**Calculated net spin moment per atom and density of states near the Fermi level for crystals of space group Pmm2**

The table below lists the net spin moment per atom and density of states near the Fermi level of 9 crystals of space group Pmm2, calculated with LAK in VASP. All structures were first relaxed with PBEsol, and the properties were then calculated on those geometries.

<table>
<tr><th>crystal</th><th>net moment per atom (μB)</th><th>DOS within 0.2 eV of the Fermi level (states/eV per atom)</th></tr>
<tr><td>Co3Ni2Pt3</td><td>1.12</td><td>0.82</td></tr>
<tr><td>MnFeNi3Pd3</td><td>1.30</td><td>0.44</td></tr>
<tr><td>MnCoNi5Pd</td><td>1.21</td><td>0.74</td></tr>
<tr><td>Co3Ni2Cu3</td><td>0.88</td><td>0.60</td></tr>
<tr><td>VPb2SbO6</td><td>0.10</td><td>0.15</td></tr>
<tr><td>CoCu</td><td>0.93</td><td>0.65</td></tr>
<tr><td>VCuSeS</td><td>0.50</td><td>0.17</td></tr>
<tr><td>TaRuPb2O6</td><td>0.10</td><td>0.20</td></tr>
<tr><td>Co3Ni2Ru3</td><td>1.39</td><td>0.92</td></tr>
</table>

The 5 crystals that contain nickel have a mean net spin moment per atom of 1.18 μB, while the remaining ones average 0.41 μB. The density of states near the Fermi level and the net spin moment per atom move largely in step, and a larger net spin moment per atom is found mostly among the crystals whose density of states near the Fermi level is higher. Compare Co3Ni2Pt3 with MnFeNi3Pd3. The former has the higher density of states near the Fermi level, 0.82 states/eV per atom against 0.44 states/eV per atom, but its net spin moment per atom is smaller, 1.12 μB against 1.30 μB.